For 8 point defects in crystals that contain gallium, the change in volume per atom, distance to the site's neighbours and maximum gap near the Fermi level were computed at the r2SCAN level with the unnamed plane-wave code. The results are collected in the table.

| crystal | crystal structure | defect | change in volume (%) | mean distance to neighbours (Å) | max. gap near the Fermi level (eV) |
|---|---|---|---|---|---|
| GaSb | zinc blende | Ca-doped, cell of 32 atoms | 2.9 | 2.967 | 0.28 |
| Ga3InAs4 | P-43m | Cd-doped, cell of 32 atoms | 1.2 | 2.610 | 0.49 |
| GaCd2CuS4 | I-42m | Mg-doped, cell of 40 atoms | 2.3 | 2.471 | 0.89 |
| Al5GaAs6 | Pmm2 | Ge-doped, cell of 48 atoms | 0.2 | 2.440 | 1.51 |
| GaAlAs2 | Pmn2_1 | Si-doped, cell of 32 atoms | 0.1 | 2.414 | 1.58 |
| GaF3 | R-3c | Co-doped, cell of 32 atoms | 0.4 | 1.910 | 1.73 |
| GaInO3 | P6_3/mmc | S-doped, cell of 30 atoms | 4.1 | 2.385 | 1.86 |
| MgGa2GeN4 | I-4 | Sc-doped, cell of 40 atoms | 1.3 | 2.053 | 2.52 |

The maximum gap near the Fermi level ranges from 0.28 eV for Ca-doped GaSb to 2.52 eV for Sc-doped MgGa2GeN4. Crystals with a larger maximum gap near the Fermi level tend to have a smaller distance to the site's neighbours. This tendency is not followed by S-doped GaInO3 and Co-doped GaF3. Although S-doped GaInO3 has the larger maximum gap near the Fermi level (1.86 eV against 1.73 eV), its distance to the site's neighbours is larger (2.385 Å against 1.910 Å).